The following table contains the volume per atom, elastic constant C44 and elastic constant C33 of 10 crystals that contain platinum. None of the values are measured. They were obtained from calculations with SevenNet-0 in SevenNet 0.13.0.

```
crystal	structure	volume per atom (Å³)	C44 (GPa)	C33 (GPa)
Li2Pt4BiAsO8	P4mm	13.24	30.9	81.47
LuPtBi	P4_2/mmc	25.20	17.4	146.20
K2PtC2	P-3m1	24.56	5.3	229.52
CoPt	P4/mmm	13.58	95.5	245.49
Al3CuPt	P3m1	15.70	21.2	205.41
HfCoPtSi2	I-4m2	14.78	37.6	322.73
Rb2PtC2	P-3m1	26.84	4.5	198.80
Zn3Pt2	P6_3/mmc	17.56	39.4	187.86
YFeNiPt3	P-6m2	17.02	32.0	289.78
CoPtW8Si2	P422	14.90	65.8	322.17
```

The values of volume per atom span the interval between Li2Pt4BiAsO8, at 13.24 Å³, and Rb2PtC2, at 26.84 Å³. In general, the elastic constant C44 is lower where the volume per atom is larger, with some exceptions. A case that does not fit is that of Zn3Pt2 and Li2Pt4BiAsO8. The volume per atom is 17.56 Å³ for Zn3Pt2 and 13.24 Å³ for Li2Pt4BiAsO8, and the elastic constant C44 is 39.4 GPa and 30.9 GPa, so the crystal with the larger volume per atom here has the higher elastic constant C44. If the table is divided into the 3 crystals that contain cobalt and the others, the mean volume per atom of the two groups is 14.42 Å³ and 20.02 Å³ respectively.